# Computed band gaps of crystals of three elements

Here you will find calculated values of the band gaps for 11 crystals of three elements. The calculations were done with HSE06@PBE in GPAW. The geometries were not relaxed with the method used for the values here, but with r2SCAN+rVV10. The column with the mean atomic mass is derived from the formula of each crystal rather than calculated.

| crystal | structure | band gap (eV) | mean atomic mass (u) |
|---|---|---|---|
| Pb2SeS | P4/nmm | 0.635 | 131.4 |
| SnPbO2 | Pmma | 0.890 | 89.5 |
| ZnPbSe2 | Cm | 0.994 | 107.6 |
| Mo4Te5Se3 | Cm | 1.018 | 104.9 |
| MgPbSe2 | Cm | 1.034 | 97.4 |
| Mo2Te3S | Cm | 1.037 | 101.1 |
| MoTeSe | P6_3mc | 1.096 | 100.8 |
| BePbS2 | P3m1 | 1.262 | 70.1 |
| Al6AsN5 | R32 | 1.347 | 25.6 |
| MgPbS2 | P3m1 | 1.788 | 73.9 |
| AlB2N3 | Cm | 3.643 | 15.1 |

AlB2N3 has the largest band gap in this set, 3.643 eV, while Pb2SeS has the smallest, 0.635 eV. Looking at the band gap and the mean atomic mass side by side, one tends to fall as the other rises. Compare Mo2Te3S with SnPbO2. Although Mo2Te3S has the larger band gap (1.037 eV, against 0.890 eV for SnPbO2), its mean atomic mass of 101.1 u is higher than the 89.5 u of SnPbO2. Among the crystals, 5 contain selenium. Their mean band gap is 0.955 eV, compared with 1.661 eV for the others.